**Table of Debye temperature, elastic constant C33 and Young's modulus for crystals of four elements**

The table below gives the Debye temperature, elastic constant C33 and Young's modulus of 10 crystals of four elements, calculated with BEEF-vdW in VASP.

| crystal | structure | elastic Debye temperature (K) | C33 (GPa) | Young's modulus (GPa) |
|---|---|---|---|---|
| Al4Co2RhRu | I4/mmm | 579.18 | 333.30 | 291.6 |
| GaBAsP | R3m | 503.72 | 230.55 | 167.5 |
| Al4Co2AgRu | I4/mmm | 497.35 | 203.22 | 218.2 |
| Ca6SiGeO2 | P4/mmm | 485.04 | 121.08 | 113.9 |
| CaBiAsO6 | P312 | 395.60 | 107.14 | 117.8 |
| MgSn3C4N8 | R-3m | 343.83 | 170.07 | 63.7 |
| BaBiAsO6 | P312 | 326.20 | 98.32 | 94.5 |
| MgSnPbS3 | P3m1 | 275.53 | 96.74 | 75.7 |
| BaYSe2F | P4/mmm | 273.82 | 135.18 | 76.1 |
| Mg2AlAgSe4 | I-42m | 232.11 | 56.27 | 44.9 |

The Young's modulus ranges from 44.9 GPa for Mg2AlAgSe4 to 291.6 GPa for Al4Co2RhRu. Crystals with a higher Debye temperature tend to have a higher Young's modulus as well.

The tendency does not hold for MgSn3C4N8 and BaYSe2F. Here the crystal with the higher Debye temperature, MgSn3C4N8 (343.83 K against 273.82 K), has the lower Young's modulus (63.7 GPa against 76.1 GPa). The mean Young's modulus is 61.4 GPa for the 3 crystals that contain magnesium and 154.2 GPa for the remainder. Calculations of this kind do not show whether all of these crystals can be made, and some of them exist only on paper.